### Outward shift of the neighbours, maximum shift of a host atom and gap between filled and empty levels for a set of point defects in crystals that contain cadmium

We report the outward shift of the neighbours, maximum shift of a host atom and gap between filled and empty levels of 9 point defects in crystals that contain cadmium, calculated at the r2SCAN level with VASP 6.6.1.

| crystal | crystal structure | defect | mean outward shift of neighbours (Å) | max. shift of a host atom (Å) | gap between filled and empty levels (eV) |
|---|---|---|---|---|---|
| Mg6ZnCdO8 | P2/m | Mg vacancy (site 4 of 4), cell of 31 atoms | 0.11 | 0.13 | 0.00 |
| Zn2CdTe3 | P3m1 | Cd-on-Zn antisite (site 1 of 2), cell of 24 atoms | 0.13 | 0.18 | 1.37 |
| GaCd2AgSe4 | Pmn2_1 | Ag vacancy, cell of 31 atoms | -0.16 | 0.24 | 0.00 |
| CdAs2 | I4_122 | Cd-on-As antisite, cell of 24 atoms | 0.26 | 0.35 | 0.00 |
| MgZnCd3Te5 | R3m | Zn-on-Te antisite (next to 3 Cd and 1 Zn), cell of 30 atoms | -0.14 | 0.38 | 0.00 |
| K4CdP2 | R-3m | K vacancy (10-fold site), cell of 27 atoms | -0.12 | 0.41 | 0.00 |
| ZnCd2SeS2 | I-4m2 | Se vacancy, cell of 29 atoms | -0.50 | 0.51 | 1.46 |
| Mg2Cd2Te3S | Pmm2 | S vacancy, cell of 31 atoms | -0.22 | 0.76 | 1.67 |
| CdHg3Te4 | P-43m | Te vacancy, cell of 31 atoms | -0.45 | 0.88 | 0.52 |

The maximum shift of a host atom ranges from 0.13 Å for the Mg vacancy in Mg6ZnCdO8 to 0.88 Å for the Te vacancy in CdHg3Te4. As a general tendency, the maximum shift of a host atom is smaller in crystals whose outward shift of the neighbours is larger. An exception appears for the Cd-on-As antisite in CdAs2 and the Mg vacancy in Mg6ZnCdO8, where the Cd-on-As antisite in CdAs2 has the larger outward shift of the neighbours (0.26 Å against 0.11 Å) but a larger maximum shift of a host atom (0.35 Å against 0.13 Å). The 4 crystals that contain zinc have a mean maximum shift of a host atom of 0.30 Å, compared with 0.53 Å for the rest.